## Band gaps across crystals that contain zinc

For 10 crystals that contain zinc I calculated the band gaps with revPBE, using SIESTA 5.4.2, and collected the results below. These runs start from structures that PBEsol had already relaxed. No calculation is behind the mean atomic mass. It is read off the formula.

| crystal | band gap (eV) | mean atomic mass (u) |
|---|---|---|
| Mg4ZnO5 (Immm) | 3.5 | 24 |
| Zn4CdS5 (R3m) | 2.0 | 53 |
| InGaZnO4 (R3m) | 1.5 | 45 |
| Zn4HgS5 (R3m) | 1.2 | 62 |
| Cs6ZnCoCl10 (I-42m) | 1.2 | 71 |
| ZnIn2Se4 (Aem2) | 1.1 | 87 |
| ZnHgTeSe (R3m) | 0.2 | 118 |
| Cu2ZnSnSe4 (I-42m) | 0.0 | 78 |
| Ca3Zn4Sb4 (Immm) | 0.0 | 79 |
| Zn2Hg3Te4Se (R3m) | 0.0 | 132 |

Crystals with a larger band gap mostly have a lower mean atomic mass, though not in every case. Compare ZnIn2Se4 and Cu2ZnSnSe4: ZnIn2Se4 has a band gap of 1.1 eV and Cu2ZnSnSe4 one of 0.0 eV, so ZnIn2Se4 has the larger band gap. Its mean atomic mass is higher, though: 87 u for ZnIn2Se4, 78 u for Cu2ZnSnSe4. The same thing happens with ZnHgTeSe and Ca3Zn4Sb4. With 0.2 eV, ZnHgTeSe has the larger band gap (against 0.0 eV for Ca3Zn4Sb4), but its mean atomic mass is higher: 118 u against 79 u. Averaged over the 4 crystals that contain selenium, the band gap is 0.3 eV. For the rest it is 1.6 eV. Keep in mind that revPBE usually gives band gaps below the measured ones.